Each row is one of 17 films with (11-20) faces, with its calculated ionisation energy and electron affinity. The method was PBE+D3(BJ), and the program was CP2K. All crystal structures had been relaxed with PBE before these calculations.

\begin{tabular}{lrrrr}
\hline
crystal & crystal structure & film & ionisation energy (eV) & electron affinity (eV) \\
\hline
GaAlSb2(11-20) & R3m & 6.6 Å & 4.7 & 4.7 \\
GaIn4P5(11-20) & R3m & 6.2 Å & 5.4 & 4.7 \\
Al3In2Sb4As(11-20) & R3m & 6.7 Å & 4.9 & 4.6 \\
GaInAs2(11-20) & P3m1 & 6.3 Å & 5.1 & 4.2 \\
ZnCd2S3(11-20) & P3m1 & 6.1 Å & 6.0 & 4.0 \\
ZnCdSe2(11-20) & P3m1 & 6.3 Å & 5.9 & 4.0 \\
In2TeC(11-20) & R3m & 4.0 Å & 5.0 & 4.0 \\
LiAlS2(11-20) & R3m & 9.5 Å & 6.1 & 4.0 \\
GaIn4Sb5(11-20) & R3m & 9.3 Å & 4.6 & 3.9 \\
ZnHgSe2(11-20) & P3m1 & 4.2 Å & 5.9 & 3.9 \\
GaInSb2(11-20) & R3m & 4.5 Å & 4.9 & 3.9 \\
In2BAs3(11-20) & P3m1 & 4.1 Å & 5.3 & 3.8 \\
GaInSbAs(11-20) & R3m & 4.4 Å & 5.0 & 3.7 \\
Al3Ga2SbAs4(11-20) & R3m & 4.1 Å & 5.3 & 3.6 \\
AlIn2As3(11-20) & P3m1 & 4.3 Å & 5.2 & 3.5 \\
Sr2NF(11-20) & R-3m & 5.7 Å & 2.2 & 2.2 \\
SnC(11-20) & wurtzite & 5.4 Å, H-capped & 5.0 & 2.0 \\
\hline
\end{tabular}

Electron affinity and ionisation energy show no clear relation in this table.